# Minimum direct gap and surface energy: values for films with (11-20) faces that contain tellurium

The following entries cover 14 films with (11-20) faces that contain tellurium. Their minimum direct gap and surface energy are calculated values, obtained with PBEsol in Quantum ESPRESSO.

| crystal | crystal structure | film | minimum direct gap (eV) | surface energy (J/m²) |
|---|---|---|---|---|
| CdHg4Te5(11-20) | R3m | 6.9 Å | 0.843 | 0.214 |
| ZnCdTe2(11-20) | R3m | 6.6 Å | 1.641 | 0.297 |
| HgZnTe2(11-20) | R3m | 8.9 Å | 1.085 | 0.207 |
| MgCd3Te2S2(11-20) | R3m | 10.8 Å | 1.280 | 0.275 |
| InAuTe2(11-20) | R3m | 9.1 Å | 0.771 | 0.199 |
| Ge2TeSe(11-20) | R3m | 8.1 Å | 0.694 | 0.320 |
| MgZnHgTe3(11-20) | P3m1 | 4.5 Å | 2.030 | 0.227 |
| CdTe(11-20) | wurtzite | 13.8 Å | 1.347 | 0.237 |
| Zn4HgTe5(11-20) | R3m | 4.4 Å | 2.005 | 0.236 |
| MgTe(11-20) | wurtzite | 6.8 Å | 2.710 | 0.356 |
| PtTeS(11-20) | P3m1 | 3.8 Å | 0.938 | 0.640 |
| Cd4HgTe5(11-20) | R3m | 4.6 Å | 1.802 | 0.212 |
| Zn2TeS(11-20) | R3m | 6.1 Å | 1.909 | 0.331 |
| Pb5TeSe4(11-20) | R-3m | 8.7 Å | 1.029 | 0.365 |

Within this set, knowing the minimum direct gap of a crystal says little about its surface energy. In this table the largest minimum direct gap belongs to MgTe(11-20) (2.710 eV) and the smallest to Ge2TeSe(11-20) (0.694 eV).